### Crystals that contain rhodium, calculated density and volume per atom

This table holds calculated density and volume per atom for 8 crystals that contain rhodium. The calculations used PBEsol and were run in VASP. Mean atomic mass comes from the chemical formula, not from the calculations.

```
crystal             mean atomic mass (u)  density (g/cm³)  volume per atom (Å³)
RhO2 (fluorite)                    44.97              7.9                  9.48
Li3Rh (Fm-3m)                      30.93              3.9                 13.12
MnRh (CsCl type)                   78.92              9.8                 13.36
TiRh3 (Cu3Au type)                 89.15             10.8                 13.71
LaRhSi3 (I4mm)                     65.22              6.2                 17.60
Au3RhAs2 (P-3m1)                  140.61             12.7                 18.33
Pt2Rh (rutile)                    164.36             13.9                 19.61
NaRhTe (P-6m2)                     84.50              6.0                 23.25
```

The largest volume per atom is found for NaRhTe, with 23.25 Å³. The smallest is found for RhO2, with 9.48 Å³. In most cases, the crystal with the larger volume per atom also has the higher mean atomic mass. Compare NaRhTe with Au3RhAs2. The volume per atom is 23.25 Å³ for NaRhTe and 18.33 Å³ for Au3RhAs2. The mean atomic mass is 84.50 u for NaRhTe and 140.61 u for Au3RhAs2, so NaRhTe has the lower mean atomic mass despite its larger volume per atom.